This table contains mean nearest-neighbour distance and density of 13 crystals that contain carbon. The values come from PET-MAD-S 1.6+D3(BJ) calculations run in UPET.

```
crystal,mean nearest-neighbour distance (Å),density (g/cm³)
SnC (R3m),2.178,6.8
Si2PbC3 (Imm2),1.935,6.6
BaCd2SeC (P3m1),2.560,6.4
Si4GeC5 (R3m),1.888,3.9
TiSiC2 (P6_3mc),1.910,3.6
BC2N (P222_1),1.545,3.5
C5Br4 (P2_1/c),1.609,3.3
CO2 (P4_12_12),1.369,3.3
SiC (wurtzite),1.878,3.2
Se2C (Pnma),1.691,3.2
CO2 (C2),1.381,2.7
C5F4 (P2_1/c),1.340,2.1
NaH4C3N3O4 (P-1),1.209,2.0
```

Where the mean nearest-neighbour distance is larger, the density is usually higher too. The tendency does not hold for SiC compared with BC2N. With mean nearest-neighbour distance values of 1.878 Å and 1.545 Å, their densities are 3.2 g/cm³ and 3.5 g/cm³, so the density of SiC is lower. With almost equal mean nearest-neighbour distance values, 1.935 Å for Si2PbC3 and 1.910 Å for TiSiC2, the two differ clearly in density: 6.6 g/cm³ against 3.6 g/cm³.